# Results for crystals of space group Ama2: band gap, formation energy and mean nearest-neighbour distance

The table lists the band gap, formation energy and mean nearest-neighbour distance of 17 crystals of space group Ama2, as calculated at the LDA level with VASP 6.6.1.

```
crystal     band gap (eV)  formation energy (eV/atom)  mean nearest-neighbour distance (Å)
EuZnSiSe4            0.00                      −0.952                                2.420
Hg2GeSe4             0.00                      −0.131                                2.467
Ga4Sb2AsP            0.00                      −0.208                                2.422
La2TiNbO7            0.00                      −3.496                                2.028
In4Sb2AsP            0.00                      −0.124                                2.607
In2PTe               0.00                       0.000                                2.716
GaInAg2Te4           0.00                      −0.159                                2.660
In2TeS               0.00                      −0.347                                2.752
Nb2MnGe              0.00                      −0.251                                2.494
In2TeO               0.22                      −0.605                                2.416
In2TeN               0.34                       0.244                                2.440
Al4Sb2AsP            0.82                      −0.300                                2.445
Sc2CdS4              1.66                      −1.491                                2.468
Be2SiSnN4            2.34                      −0.984                                1.770
La2LuNbO7            2.86                      −3.716                                2.084
La2YNbO7             2.93                      −3.740                                2.096
La2ScNbO7            3.31                      −3.692                                2.055
```

A larger mean nearest-neighbour distance is, in most cases, accompanied by a higher formation energy. In2TeS goes against this: its mean nearest-neighbour distance is larger than that of In2TeN (2.752 Å against 2.440 Å), yet its formation energy is lower (−0.347 eV/atom against 0.244 eV/atom). An exception is likewise recorded for Sc2CdS4 relative to Ga4Sb2AsP. The larger mean nearest-neighbour distance belongs to Sc2CdS4, at 2.468 Å against 2.422 Å, yet a formation energy of −1.491 eV/atom is obtained for Sc2CdS4, which is lower than the −0.208 eV/atom of Ga4Sb2AsP. The series Al4Sb2AsP 2.445 Å, Ga4Sb2AsP 2.422 Å, In4Sb2AsP 2.607 Å, where one element is successively replaced by the one below it in the same group, shows no steady trend in the mean nearest-neighbour distance. The extremes of the mean nearest-neighbour distance are given by In2TeS with 2.752 Å at the upper end and by Be2SiSnN4 with 1.770 Å at the lower end.